Listed here are 18 crystals of space group P4/mmm with their elastic constant C11 and bulk modulus, all calculated at the PBEsol level using VASP 6.6.1.

| crystal | C11 (GPa) | bulk modulus (GPa) |
|---|---|---|
| NbCrC2 | 520.2 | 276 |
| TiTa3Ru2 | 284.7 | 230 |
| HfRuN2 | 438.9 | 306 |
| Zr2PC | 330.4 | 179 |
| NiPd | 319.9 | 209 |
| LiNiO2 | 269.8 | 193 |
| Nb2Cu | 208.6 | 159 |
| MgHgS2 | 128.8 | 81 |
| HfTa3C4 | 596.5 | 322 |
| LiAgCl2 | 63.4 | 46 |
| Sc2InBiN4 | 320.5 | 169 |
| CaYPS | 143.1 | 76 |
| HfZn2Ge | 203.7 | 117 |
| Lu3InN4 | 378.1 | 190 |
| Ti2SnBrN3 | 396.9 | 168 |
| Mg5ZnS6 | 154.6 | 82 |
| SrNiO2 | 250.7 | 130 |
| FeNiPd2 | 284.1 | 203 |

On the whole, the elastic constant C11 is higher where the bulk modulus is higher. Compare TiTa3Ru2 and Ti2SnBrN3: 230 GPa against 168 GPa for the bulk modulus, but 284.7 GPa against 396.9 GPa for the elastic constant C11, so the elastic constant C11 of TiTa3Ru2 is lower despite its higher bulk modulus. Averaged over the 3 crystals that contain sulfur, the bulk modulus is 80 GPa. For the others it is 193 GPa. HfTa3C4 has the highest bulk modulus in the table (322 GPa), and LiAgCl2 the lowest bulk modulus (46 GPa).